This table contains 14 crystals of space group P4/mmm that contain rhodium. Their transverse speed of sound, shear modulus and Poisson's ratio were computed in VASP 6.6.1 with PBEsol.

<table>
<tr><th>crystal</th><th>transverse speed of sound (km/s)</th><th>shear modulus (GPa)</th><th>Poisson's ratio</th></tr>
<tr><td>Cu2AgRh</td><td>2.02</td><td>43</td><td>0.388</td></tr>
<tr><td>NiAg2Rh</td><td>2.29</td><td>58</td><td>0.348</td></tr>
<tr><td>Sc2AgRh</td><td>2.40</td><td>41</td><td>0.348</td></tr>
<tr><td>Mg2AuRh</td><td>2.45</td><td>55</td><td>0.293</td></tr>
<tr><td>TaRh</td><td>2.49</td><td>95</td><td>0.338</td></tr>
<tr><td>Al5RhW2</td><td>2.99</td><td>76</td><td>0.308</td></tr>
<tr><td>AlRh2Ir</td><td>3.18</td><td>132</td><td>0.285</td></tr>
<tr><td>ZnAlRh2</td><td>3.33</td><td>104</td><td>0.286</td></tr>
<tr><td>Al5RhMo2</td><td>3.33</td><td>67</td><td>0.317</td></tr>
<tr><td>Al2NiRh</td><td>3.46</td><td>86</td><td>0.304</td></tr>
<tr><td>NbAlRh2</td><td>3.48</td><td>115</td><td>0.287</td></tr>
<tr><td>Al3Ni2Rh</td><td>3.64</td><td>90</td><td>0.290</td></tr>
<tr><td>Al3Rh2Ru</td><td>3.88</td><td>123</td><td>0.260</td></tr>
<tr><td>RhRu</td><td>3.99</td><td>201</td><td>0.243</td></tr>
</table>

A tendency is seen for the Poisson's ratio to fall as the transverse speed of sound rises: a higher transverse speed of sound mostly goes with a lower Poisson's ratio. Against the trend, a higher transverse speed of sound is found for Al5RhMo2 than for Mg2AuRh (3.33 km/s and 2.45 km/s), whereas the Poisson's ratio of Al5RhMo2 is higher: 0.317, compared with 0.293. For the 3 entries that contain silver, the mean transverse speed of sound comes to 2.24 km/s. The other entries give a mean of 3.29 km/s. For RhRu a transverse speed of sound of 3.99 km/s was obtained, the highest in the set, and for Cu2AgRh one of 2.02 km/s, the lowest.